Listed below are 8 arsenic-doped crystals together with their distance to the site's neighbours and substitution energy, as obtained from calculations with r2SCAN in VASP.

```
crystal  crystal structure                      defect  mean distance to neighbours (Å)  substitution energy (eV)
SiGe5                 P3m1  As-doped, cell of 36 atoms                             2.52                     0.491
CsLi3S2              P-3m1  As-doped, cell of 36 atoms                             2.47                     3.266
Pb3O4                 Pbam  As-doped, cell of 28 atoms                             1.88                    -0.324
SrPdP             P6_3/mmc  As-doped, cell of 24 atoms                             2.48                     0.102
Si5Ge2                Imm2  As-doped, cell of 28 atoms                             2.43                     0.514
TaWN2                 Pmm2  As-doped, cell of 24 atoms                             2.41                     5.000
Zn5CdS6               P3m1  As-doped, cell of 36 atoms                             2.44                     2.548
Pb4Se3S             P4/mmm  As-doped, cell of 32 atoms                             3.01                     1.747
```

For the crystals considered here, the distance to the site's neighbours and the substitution energy vary largely independently of each other. Averaged over the 3 crystals that contain sulfur, the distance to the site's neighbours is 2.64 Å. The average for the other crystals is 2.34 Å.

Only neutral defects are treated, and the pure elements serve as the reservoir for exchanged atoms.